Crystals of space group P4mm that contain iodine: computed lattice parameter c and band gap

This memo covers 6 crystals of space group P4mm that contain iodine. For each one the table gives lattice parameter c and band gap, as calculated with PBE in the unnamed code.

\begin{tabular}{lrr}
\hline
crystal & c (Å) & band gap (eV) \\
\hline
Hf2Ge2PI & 9.1657 & 0.000 \\
Hf2Si2PI & 9.3685 & 0.000 \\
Hf2Sn2PI & 8.4862 & 0.000 \\
In2Ag2IBr2Cl & 9.8218 & 1.119 \\
In2Tl2IBr2Cl & 8.4924 & 1.553 \\
K2In2IBr2Cl & 8.5396 & 2.293 \\
\hline
\end{tabular}

We could not find any clear link between lattice parameter c and band gap in these results. Taking the 3 crystals that contain indium as one group, their mean band gap is 1.655 eV, while the rest of the table averages 0.000 eV. Close lattice parameter c values do not guarantee close band gap values. Hf2Sn2PI and K2In2IBr2Cl sit at 8.4862 Å and 8.5396 Å for lattice parameter c, but at 0.000 eV and 2.293 eV for band gap.